Films with (010) faces compared by electron affinity, ionisation energy and band gap

This table gives calculated electron affinity, ionisation energy and band gap of 11 films with (010) faces. The calculations were done with PBE in CP2K 2026.2. Before these calculations, the structures were relaxed with PBEsol.

| crystal | crystal structure | film | electron affinity (eV) | ionisation energy (eV) | band gap (eV) |
|---|---|---|---|---|---|
| Mg3NiC4(010) | Immm | 4.3 Å | 3.44 | 4.07 | 0.63 |
| YScIn2N4(010) | Cm | 6.6 Å | 3.74 | 4.09 | 0.35 |
| SiGe3Sn2(010) | Cm | 8.4 Å, H-capped | 3.22 | 4.25 | 1.03 |
| ZnSb(010) | Pbca | 3.8 Å | 3.64 | 4.59 | 0.95 |
| AlInCu2O4(010) | C2/m | 4.6 Å | 4.25 | 4.61 | 0.36 |
| In3SbAsP(010) | Imm2 | 8.7 Å | 3.99 | 4.70 | 0.71 |
| Ge3Te2S(010) | Cm | 8.1 Å | 3.93 | 4.74 | 0.81 |
| Al3InAs4(010) | Cm | 6.1 Å | 4.79 | 5.14 | 0.35 |
| Si3GeBr(010) | – | 13 Å, H-capped, Br at the surface | 4.70 | 5.32 | 0.62 |
| AlGaInN3(010) | Cm | 8.1 Å | 4.23 | 5.36 | 1.12 |
| GaBSO2(010) | Ima2 | 9.0 Å | 5.15 | 6.24 | 1.10 |

Most crystals with a higher ionisation energy also have a larger electron affinity, with some exceptions. The trend does not always hold. Ge3Te2S(010) has a higher ionisation energy than AlInCu2O4(010) (4.74 eV against 4.61 eV), yet its electron affinity is smaller: 3.93 eV compared with 4.25 eV. At 5.15 eV, the electron affinity of GaBSO2(010) is the largest in the table. At 3.22 eV, that of SiGe3Sn2(010) is the smallest.